Calculations with PBE in VASP gave the elastic constant C44, volume per atom and longitudinal speed of sound of 14 crystals that contain chromium shown in the table. Mean atomic masses are obtained from the formulas and are independent of the calculations.

| crystal | C44 (GPa) | volume per atom (Å³) | longitudinal speed of sound (km/s) | mean atomic mass (u) |
|---|---|---|---|---|
| CrH2 (fluorite) | 101.0 | 5.77 | 7.7 | 18 |
| TiCrN2 (P4/mmm) | 126.7 | 9.26 | 9.2 | 32 |
| TiCrCN (P4/mmm) | 165.7 | 9.44 | 9.2 | 31 |
| TaCrC2 (P4/mmm) | 144.9 | 10.35 | 7.1 | 64 |
| HfCrN2 (P4/mmm) | 124.0 | 10.62 | 6.7 | 65 |
| ZrCrN2 (P4/mmm) | 116.5 | 10.90 | 8.0 | 43 |
| NbCr2MoN2 (P4mm) | 104.5 | 10.96 | 7.8 | 53 |
| Hf3CrN4 (Pm-3m) | 130.9 | 11.24 | 6.3 | 80 |
| CrSi2 (P6_422) | 152.2 | 11.88 | 9.0 | 36 |
| LiCrRu2 (Heusler) | 79.4 | 12.36 | 5.9 | 65 |
| CrAgS2 (R3m) | 19.9 | 18.43 | 4.8 | 56 |
| CsLiCrO4 (F-43m) | 19.1 | 19.91 | 4.1 | 37 |
| Cr2CdSe4 (spinel) | 32.8 | 22.91 | 4.3 | 76 |
| CrTe (rock salt) | 19.8 | 23.42 | 4.0 | 90 |

Of all entries, TiCrCN has the highest elastic constant C44, at 165.7 GPa, and CsLiCrO4 the lowest, at 19.1 GPa. In most cases, the higher the elastic constant C44, the higher the longitudinal speed of sound. Hf3CrN4 departs from the tendency relative to NbCr2MoN2: elastic constant C44 130.9 GPa against 104.5 GPa, longitudinal speed of sound 6.3 km/s against 7.8 km/s. Its longitudinal speed of sound is thus lower although its elastic constant C44 is higher. In the series TiCrN2 126.7 GPa, ZrCrN2 116.5 GPa, HfCrN2 124.0 GPa, one element is replaced by the next heavier member of its group. Elastic constant C44 does not change monotonically.